This entry holds the density, mean nearest-neighbour distance, formation energy and density of states near the Fermi level of 10 crystals that contain carbon, as calculated with LDA in Quantum ESPRESSO.

| crystal | structure | density (g/cm³) | mean nearest-neighbour distance (Å) | formation energy (eV/atom) | DOS within 0.2 eV of the Fermi level (states/eV per atom) |
|---|---|---|---|---|---|
| Si5Ge2C3 | Imm2 | 3.77 | 2.008 | 0.526 | 0.19 |
| HfSiSnC | P3m1 | 8.15 | 2.236 | 0.360 | 0.39 |
| MnNi3B2C2 | P-6m2 | 7.32 | 1.869 | 0.251 | 0.60 |
| TaC | zinc blende | 11.88 | 2.062 | −0.038 | 0.36 |
| HfTiAsC | P4/mmm | 8.85 | 2.368 | −0.387 | 0.41 |
| Ta2Nb2BC | P-3m1 | 11.50 | 2.196 | −0.439 | 0.64 |
| Ti3AlC | Pm-3m | 4.38 | 2.223 | −0.652 | 0.56 |
| HfTiPC | P4/mmm | 8.18 | 2.323 | −0.723 | 0.37 |
| Hf2PC | R-3m | 11.50 | 2.376 | −1.165 | 0.30 |
| Zr3HfC2N2 | Cm | 8.77 | 2.271 | −1.620 | 0.25 |

Si5Ge2C3 has the highest formation energy here, at 0.526 eV/atom, and Zr3HfC2N2 the lowest, at −1.620 eV/atom. On the whole, the formation energy falls as the mean nearest-neighbour distance rises: where the mean nearest-neighbour distance is larger, the formation energy is mostly lower. Compare HfSiSnC and TaC: mean nearest-neighbour distance 2.236 Å and 2.062 Å, formation energy 0.360 eV/atom and −0.038 eV/atom. Here the crystal with the larger mean nearest-neighbour distance has the higher formation energy, against the trend. Comparing HfTiAsC with Ti3AlC gives one more exception. The formation energy of HfTiAsC is higher than that of Ti3AlC (−0.387 eV/atom and −0.652 eV/atom), even though HfTiAsC has the larger mean nearest-neighbour distance (2.368 Å and 2.223 Å). The mean nearest-neighbour distance hardly separates HfSiSnC (2.236 Å) from Ti3AlC (2.223 Å), while the formation energy does: 0.360 eV/atom compared with −0.652 eV/atom.